Computed product of resistivity and mean free path, Drude plasma energy and volume per atom for crystals that contain indium

For 11 crystals that contain indium, the table gives the product of resistivity and mean free path, Drude plasma energy and volume per atom as calculated with PBE in VASP 6.6.1. The calculations do not produce the mean atomic mass, which follows from the chemical formula.

```
crystal   structure  mean atomic mass (u)  resistivity × mean free path (×10⁻¹⁶ Ω m²)  Drude plasma energy (eV)  volume per atom (Å³)
NaIn          Fd-3m                 68.91                                       27.08                     3.812                  26.0
ZrIn2N3        Immm                 60.48                                       17.66                     3.643                  13.5
Ta3In         Fm-3m                164.42                                       27.11                     2.349                  18.9
In2SbN          R3m                 91.35                                       23.33                     3.652                  24.8
TaIn      CsCl type                147.88                                        7.33                     6.020                  19.7
In3Ag         P-6m2                113.08                                        9.53                     8.068                  24.6
TaIn3         Fm-3m                131.35                                        7.89                     4.833                  23.0
MgIn3    Cu3Au type                 92.19                                        9.76                     8.451                  25.4
LuInCu2     Heusler                104.22                                       13.81                     5.188                  17.8
In2Ag          R-3m                112.50                                        8.45                     8.869                  23.8
InSe      rock salt                 96.90                                       10.98                     6.354                  26.0
```

A larger product of resistivity and mean free path largely goes together with a lower Drude plasma energy, though not for every pair of crystals. Compared with TaIn, MgIn3 has a larger product of resistivity and mean free path (9.76 ×10⁻¹⁶ Ω m² against 7.33 ×10⁻¹⁶ Ω m²) but a higher Drude plasma energy (8.451 eV against 6.020 eV), contrary to the trend. The Drude plasma energy ranges from 2.349 eV for Ta3In to 8.869 eV for In2Ag.